For 6 point defects in crystals that contain sulfur, the table gives the gap between filled and empty levels and maximum atomic spin moment obtained from WC calculations in GPAW. The crystal structures had been relaxed with PBE before these calculations.

| crystal | crystal structure | defect | gap between filled and empty levels (eV) | max. spin moment of an atom (μB) |
|---|---|---|---|---|
| Na6Sn2S7 | C2/c | In-doped, cell of 30 atoms | 0.0 | 0.140 |
| Co3Sn2S2 | R-3m | Co vacancy, cell of 27 atoms | 0.0 | 0.168 |
| CaS | zinc blende | As-doped, cell of 32 atoms | 0.0 | 0.261 |
| K6BiSbS8 | Cm | 16.7% Sr | 0.1 | 0.131 |
| ZnSnS2 | – | 11.1% In, sheet | 0.2 | 0.130 |
| LiCrSeS | R3m | S-on-Se antisite, cell of 28 atoms | 0.9 | 2.779 |

The maximum atomic spin moment gives no clear indication of the gap between filled and empty levels here.